# Crystals of space group Cmmm: calculated density, lattice parameter c and longitudinal speed of sound

In this example we computed the density, lattice parameter c and longitudinal speed of sound of 7 crystals of space group Cmmm. Every calculation used PET-MAD-S 1.6+D3(BJ) and was run in UPET.

| crystal | density (g/cm³) | c (Å) | longitudinal speed of sound (km/s) |
|---|---|---|---|
| K2Ca2BrCl5 | 2.21 | 5.30 | 3.9 |
| NaBiS2 | 5.27 | 8.13 | 4.0 |
| Rb2Ca2BrCl5 | 2.69 | 5.33 | 4.1 |
| NbGaF8 | 4.23 | 5.61 | 4.5 |
| SiSn2PbO8 | 7.38 | 6.27 | 6.8 |
| HfSiSn2O8 | 7.23 | 6.17 | 7.4 |
| SiGeSn2O8 | 6.33 | 5.99 | 8.1 |

The longitudinal speed of sound and the density tended to move together. Crystals whose longitudinal speed of sound was higher mostly had a density that was higher. Not all crystals followed this. Compared with SiSn2PbO8, SiGeSn2O8 had a higher longitudinal speed of sound, 8.1 km/s against 6.8 km/s, and still a lower density, 6.33 g/cm³ against 7.38 g/cm³. Of all the crystals, SiGeSn2O8 had the highest longitudinal speed of sound (8.1 km/s), while K2Ca2BrCl5 had the lowest (3.9 km/s). Averaged over the 3 crystals that contain oxygen, the longitudinal speed of sound was 7.4 km/s. Averaged over the others, it was 4.1 km/s. It is worth keeping in mind that these calculations said nothing about whether every crystal here can be made. Some are known only on paper.